**Crystals that contain mercury: calculated mean nearest-neighbour distance, minimum direct gap and formation energy**

Table 1 gives calculated values of mean nearest-neighbour distance, minimum direct gap and formation energy for 9 crystals that contain mercury. The calculations used PBE+D3 and were run in SIESTA. The mean atomic mass is not a calculated result. It follows directly from the chemical formula.

```
crystal           mean nearest-neighbour distance (Å)  mean atomic mass (u)  minimum direct gap (eV)  formation energy (eV/atom)
Cd5Hg3Te8 (Cm)                                   2.83                 136.5                      0.2                       −0.27
MgHgI4 (P-4m2)                                   2.82                 122.1                      2.0                       −0.98
MgHgBr4 (P-4m2)                                  2.61                  90.8                      2.2                       −1.17
Cd2HgS3 (P6_3mc)                                 2.53                  86.9                      0.7                       −0.71
ZnHgSe2 (P3m1)                                   2.51                 106.0                      0.2                       −0.44
Mg2HgS3 (P6_3mc)                                 2.47                  57.6                      1.4                       −1.23
Cu2HgSiSe4 (I-4)                                 2.41                  84.0                      0.2                       −0.24
Zn2HgS3 (P6_3mc)                                 2.35                  71.3                      0.9                       −0.78
CaHgF4 (Cmmm)                                    2.28                  52.8                      3.0                       −2.81
```

Crystals with a larger mean nearest-neighbour distance tend to have a higher mean atomic mass. One exception concerns MgHgBr4 and ZnHgSe2. Of the two, MgHgBr4 has the larger mean nearest-neighbour distance, at 2.61 Å compared with 2.51 Å. Its mean atomic mass of 90.8 u is nevertheless lower than the 106.0 u found for ZnHgSe2. Cd5Hg3Te8 shows the largest mean nearest-neighbour distance in the table, with 2.83 Å. CaHgF4 lies at the other end, with 2.28 Å.